### Calculated density and mean nearest-neighbour distance, crystals that contain platinum

This table holds density and mean nearest-neighbour distance of 8 crystals that contain platinum. None of it is measured. I calculated everything with PBEsol in VASP. The mean atomic mass column comes straight from the formula.

```json
[
  {"crystal": "TiPtGe2", "structure": "Pmc2_1", "mean atomic mass (u)": 97.1, "density (g/cm³)": 9.88, "mean nearest-neighbour distance (Å)": 2.55},
  {"crystal": "CuPt2", "structure": "I4/mcm", "mean atomic mass (u)": 151.2, "density (g/cm³)": 17.88, "mean nearest-neighbour distance (Å)": 2.48},
  {"crystal": "MnFe2Ni5Pt4", "structure": "Pmm2", "mean atomic mass (u)": 103.4, "density (g/cm³)": 13.81, "mean nearest-neighbour distance (Å)": 2.54},
  {"crystal": "Fe5Co2Pd2Pt", "structure": "Amm2", "mean atomic mass (u)": 80.5, "density (g/cm³)": 10.69, "mean nearest-neighbour distance (Å)": 2.47},
  {"crystal": "Ni3PtSi4", "structure": "Cmc2_1", "mean atomic mass (u)": 60.4, "density (g/cm³)": 7.94, "mean nearest-neighbour distance (Å)": 2.30},
  {"crystal": "AgPt7", "structure": "Fm-3m", "mean atomic mass (u)": 184.2, "density (g/cm³)": 20.24, "mean nearest-neighbour distance (Å)": 2.78},
  {"crystal": "Cu5Pt", "structure": "P4/mmm", "mean atomic mass (u)": 85.5, "density (g/cm³)": 11.79, "mean nearest-neighbour distance (Å)": 2.50},
  {"crystal": "Zn3Pt3Sb2", "structure": "Pmm2", "mean atomic mass (u)": 128.1, "density (g/cm³)": 12.56, "mean nearest-neighbour distance (Å)": 2.63}
]
```

The density ranges from 7.94 g/cm³ for Ni3PtSi4 to 20.24 g/cm³ for AgPt7. Crystals with a higher mean atomic mass mostly have a higher density too. TiPtGe2 and Fe5Co2Pd2Pt go against this. TiPtGe2 has the higher mean atomic mass (97.1 u against 80.5 u), yet its density is lower: 9.88 g/cm³ against 10.69 g/cm³. More room per atom explains the result. TiPtGe2 has heavier atoms than Fe5Co2Pd2Pt, but a volume per atom of 16.307 Å³ against 12.505 Å³ makes it the less dense of the two.